We report here the Poisson's ratio, elastic constant C12, elastic constant C11 and elastic constant C44 of 16 crystals that contain aluminium. Each value comes from an optB86b-vdW calculation run in VASP.

```
crystal       structure  Poisson's ratio  C12 (GPa)  C11 (GPa)  C44 (GPa)
AlN           rock salt           0.1676      167.5      447.2      304.2
AlN         zinc blende           0.2460      154.6      287.2      182.3
Sc2AlN3           P-3m1           0.2155      122.7      442.4      145.5
AlCo          CsCl type           0.2477      134.6      291.1      145.2
Al2RhOs         Heusler           0.2639      143.1      388.4      128.2
Al4PN3            P-43m           0.2663      117.8      224.1      116.0
LiAl2Rh         Heusler           0.2895      104.7      161.0      100.2
Sc4Al3Ru          Im-3m           0.2571       80.5      131.8       95.2
ScAl3        Cu3Au type           0.1869       42.6      179.6       70.8
Al2Cu      antifluorite           0.2587       66.2      160.5       63.0
AlP         zinc blende           0.2673       64.2      127.4       61.2
LiAl              Fd-3m           0.2130       37.1       70.5       55.1
Al2Ni      antifluorite           0.2998       78.3      189.0       51.9
Al2Ru      antifluorite           0.3592      103.0      185.7       40.1
AlSb        zinc blende           0.2684       38.7       78.0       36.4
KNaAl2Ge2          P4mm           0.3415       46.1       50.9       13.7
```

There is a general tendency for the elastic constant C44 to be lower in crystals whose Poisson's ratio is higher. Not every pair follows the rule. For Al2RhOs the Poisson's ratio is 0.2639 and for LiAl it is 0.2130, yet the elastic constant C44 of Al2RhOs (128.2 GPa) is higher than that of LiAl (55.1 GPa).